Values of change in volume per atom and distance to the site's neighbours calculated for point defects in crystals that contain bismuth

Calculated values of change in volume per atom and distance to the site's neighbours for 16 point defects in crystals that contain bismuth are collected in the table. All calculations used PBEsol and were run in the unnamed plane-wave code.

| crystal | crystal structure | defect | change in volume (%) | mean distance to neighbours (Å) |
|---|---|---|---|---|
| BaBiO3 | C2/m | 25% As | -6.21 | 1.8837 |
| Al2In2BiP3 | Pm | Si-doped, cell of 32 atoms | -2.13 | 2.4762 |
| TiNiBi2S6 | R3 | Hg-doped, cell of 40 atoms | -2.05 | 2.8784 |
| Ba10Al10InBi | Pmm2 | 10% Y | -2.01 | 3.8667 |
| Ge2BiSbTe5 | Cm | Si-doped, cell of 36 atoms | -1.50 | 2.8790 |
| BaAgBi | P6_3/mmc | Sr-doped, cell of 24 atoms | -1.15 | 3.5973 |
| LaBi2IO4 | P4/mmm | Sn-doped, cell of 32 atoms | -0.82 | 2.1547 |
| In2SnBi2 | C2/m | 25% Al | -0.76 | 3.3455 |
| Ge2BiSb3Te8 | P1 | Ga-doped, cell of 28 atoms | -0.73 | 2.9043 |
| Hf4BiAsP2 | P-6m2 | Ta-doped, cell of 32 atoms | -0.61 | 2.4628 |
| AgPtBi2 | P-3m1 | Sb-doped, cell of 36 atoms | -0.45 | 2.8250 |
| Li3BiS3 | R3c | 12.5% Pb | -0.03 | 2.6251 |
| Pt2Bi3Sb | R-3 | Pb-doped, cell of 24 atoms | 0.68 | 2.8649 |
| BiFeO3 | R3c | Pd-doped, cell of 30 atoms | 0.94 | 2.0783 |
| Cd2Ag3BiO6 | C2/m | S-doped, cell of 36 atoms | 2.08 | 2.4743 |
| SrBi2O6 | P-31m | S-doped, cell of 27 atoms | 3.12 | 2.5275 |

Between the distance to the site's neighbours and the change in volume per atom of these crystals there is no clear connection. No crystal in the table exceeds Ba10Al10InBi with 10% Y in distance to the site's neighbours, at 3.8667 Å, and none falls below BaBiO3 with 25% As, at 1.8837 Å.